### Table of density, band gap and lattice parameter a for crystals of space group R3m that contain sulfur

Below are the density, band gap and lattice parameter a of 8 crystals of space group R3m that contain sulfur. The calculations used PW91 as implemented in SIESTA 5.4.2. No calculation is needed for the mean atomic mass, since the formula determines it.

```json
[
  {"crystal": "Mg4CdS5", "density (g/cm³)": 2.6, "band gap (eV)": 2.350, "a (Å)": 4.10, "mean atomic mass (u)": 37},
  {"crystal": "MgZn4SeS4", "density (g/cm³)": 3.8, "band gap (eV)": 1.654, "a (Å)": 3.94, "mean atomic mass (u)": 49},
  {"crystal": "Zn5SeS4", "density (g/cm³)": 4.3, "band gap (eV)": 1.597, "a (Å)": 3.88, "mean atomic mass (u)": 53},
  {"crystal": "MgCd4SeS4", "density (g/cm³)": 4.3, "band gap (eV)": 0.949, "a (Å)": 4.21, "mean atomic mass (u)": 68},
  {"crystal": "CrAgS2", "density (g/cm³)": 5.0, "band gap (eV)": 0.752, "a (Å)": 3.54, "mean atomic mass (u)": 56},
  {"crystal": "Cd2SeS", "density (g/cm³)": 5.0, "band gap (eV)": 0.699, "a (Å)": 4.29, "mean atomic mass (u)": 84},
  {"crystal": "Cd4HgS5", "density (g/cm³)": 5.1, "band gap (eV)": 0.656, "a (Å)": 4.21, "mean atomic mass (u)": 81},
  {"crystal": "MgHg4SeS4", "density (g/cm³)": 6.4, "band gap (eV)": 0.000, "a (Å)": 4.24, "mean atomic mass (u)": 103}
]
```

Crystals with a higher mean atomic mass mostly have a larger lattice parameter a as well. CrAgS2 and Mg4CdS5 go against this tendency. CrAgS2 has the higher mean atomic mass (56 u against 37 u), yet its lattice parameter a is smaller: 3.54 Å against 4.10 Å. The lattice parameter a ranges from 3.54 Å for CrAgS2 to 4.29 Å for Cd2SeS.

Calculations of this kind do not show whether all of these crystals can be made. Some of them exist only on paper.